### Worked example on crystals that contain mercury: effective hole mass, volume per atom and band gap

In the table, 9 crystals that contain mercury appear with their effective hole mass, volume per atom and band gap. Each value was calculated with rev-vdW-DF2 in VASP.

| crystal | hole mass (mₑ) | volume per atom (Å³) | band gap (eV) |
|---|---|---|---|
| HgPb3Te4 (R3m) | 0.42 | 43.07 | 0.34 |
| Hg4SeS3 (Pm) | 0.72 | 25.48 | 0.99 |
| Hg4TeSO8 (P2) | 0.57 | 18.32 | 1.01 |
| HgSbI2N (Amm2) | 0.95 | 32.84 | 1.20 |
| HgWSO6 (P-42_1m) | 3.17 | 13.89 | 1.68 |
| MgHgO2 (R-3m) | 1.35 | 13.56 | 1.77 |
| Hg2MoO4 (P2_1/c) | 0.83 | 18.13 | 1.80 |
| Hg2SO4 (P2/c) | 0.50 | 17.05 | 1.84 |
| HgWSeO6 (P-42_1m) | 1.69 | 13.83 | 2.17 |

The effective hole mass was largest for HgWSO6 and smallest for HgPb3Te4, with values of 3.17 mₑ and 0.42 mₑ. Crystals with a larger effective hole mass mostly had a smaller volume per atom, though the tendency was not strict. One exception was HgSbI2N. Its effective hole mass of 0.95 mₑ was larger than the 0.50 mₑ of Hg2SO4, but its volume per atom of 32.84 Å³ was larger than the 17.05 Å³ of Hg2SO4. Another departure appeared when HgWSO6 was compared with MgHgO2. Although HgWSO6 had a larger effective hole mass (3.17 mₑ versus 1.35 mₑ), the volume per atom we obtained for it, 13.89 Å³, was larger than that of MgHgO2, which was 13.56 Å³.

Whether all of these crystals can actually be made was not settled by the calculations, and some of them exist only on paper.